## Data for crystals of space group Cm: effective electron mass, effective hole mass, formation energy and band gap

The table below lists the effective electron mass, effective hole mass, formation energy and band gap of 8 crystals of space group Cm, as I calculated them with PBE in Quantum ESPRESSO.

```
crystal     electron mass (mₑ)  hole mass (mₑ)  formation energy (eV/atom)  band gap (eV)
La2LuAlO6                0.472            2.00                     -3.2420            3.2
Sc2Al3GaN6               0.328            0.38                     -1.1471            1.4
Al4Ga3As6P               0.080            0.17                     -0.4373            1.2
Al5BP6                   0.402            0.41                     -0.4733            1.1
Cu3I2Br                  0.151            0.45                     -0.2543            0.8
Cs3KSe6                  0.499            2.21                     -0.8242            0.7
YAlIn2N4                 0.144            1.46                     -0.5780            0.7
AlGaSbAs                 0.046            0.11                     -0.2586            0.3
```

The formation energy of Cu3I2Br, -0.2543 eV/atom, is the highest in the table, and that of La2LuAlO6, -3.2420 eV/atom, is the lowest. I find that a higher formation energy usually goes with a smaller effective electron mass here. I note Cu3I2Br and Al4Ga3As6P as one departure from the rule. The formation energy of Cu3I2Br (-0.2543 eV/atom) is higher than that of Al4Ga3As6P (-0.4373 eV/atom), and still its effective electron mass, 0.151 mₑ, is larger than 0.080 mₑ.